Calculated maximum zone-centre phonon frequency without LO shift, band gap and maximum atomic spin moment of crystals that contain gadolinium

The table below lists the maximum zone-centre phonon frequency without LO shift, band gap and maximum atomic spin moment of 9 crystals that contain gadolinium, calculated with r2SCAN in the unnamed code.

| crystal | max. phonon at Γ, no LO shift (cm⁻¹) | band gap (eV) | max. spin moment of an atom (μB) |
|---|---|---|---|
| GdGa3O6 (R3) | 694.88 | 3.47 | 6.9 |
| GdCd (CsCl type) | 111.13 | 0.00 | 7.4 |
| Gd2O3 (P-4m2) | 565.95 | 1.65 | 6.8 |
| Gd2Ti2O7 (Fd-3m) | 767.94 | 3.19 | 6.8 |
| GdAg (CsCl type) | 107.35 | 0.00 | 7.3 |
| GdTaO4 (P2/c) | 807.64 | 4.49 | 6.9 |
| Gd2O3 (P-3m1) | 474.71 | 4.12 | 6.8 |
| GdPtSb (half-Heusler) | 150.80 | 0.26 | 7.0 |
| Gd4BiSbC4 (P4/mmm) | 535.40 | 0.00 | 6.9 |

If we take only the 5 crystals that contain oxygen, the mean band gap is 3.38 eV, compared with 0.07 eV for the remaining ones. The maximum zone-centre phonon frequency without LO shift and the band gap broadly follow each other in this table: where one is higher, the other is mostly larger. Against the tendency, the band gap of Gd2O3 (P-4m2) is smaller than that of Gd2O3 (P-3m1) (1.65 eV against 4.12 eV), even though Gd2O3 (P-4m2) has the higher maximum zone-centre phonon frequency without LO shift (565.95 cm⁻¹ against 474.71 cm⁻¹).